The table below lists band gap and refractive index for 8 crystals that contain barium. These are calculated values, obtained with PBE using Quantum ESPRESSO 7.5. All structures used here come from an earlier relaxation with PBEsol. The mean atomic mass column comes from the chemical formula alone, not from the calculations.

| crystal | band gap (eV) | long-wavelength refractive index | mean atomic mass (u) |
|---|---|---|---|
| BaCaZrHfO6 (F-43m) | 3.518 | 2.1 | 54.31 |
| Ba2ZrHfO6 (Fm-3m) | 3.473 | 2.2 | 64.04 |
| BaF2 (fluorite) | 6.859 | 1.5 | 58.44 |
| BaZrO3 (cubic perovskite) | 3.236 | 2.2 | 55.31 |
| BaTiO3 (Amm2) | 2.187 | 2.4 | 46.64 |
| Ba2YTaO6 (Fm-3m) | 3.527 | 2.1 | 64.05 |
| Ba2LaTaO6 (Fm-3m) | 3.597 | 2.2 | 69.05 |
| BaSrTi2O6 (Amm2) | 2.049 | 2.5 | 41.67 |

In most cases, a crystal whose band gap is larger has a refractive index that is lower. An example that does not fit is Ba2LaTaO6 against BaCaZrHfO6: 3.597 eV against 3.518 eV in band gap, but 2.2 against 2.1 in refractive index, so the refractive index of Ba2LaTaO6 is higher. The highest refractive index in the table belongs to BaSrTi2O6 (2.5), and the lowest to BaF2 (1.5).

As is usual for PBE, the band gaps here are likely smaller than what would be measured. It is worth remembering that a calculation of this type cannot say whether a crystal can be made. Some of the ones listed here exist only on paper.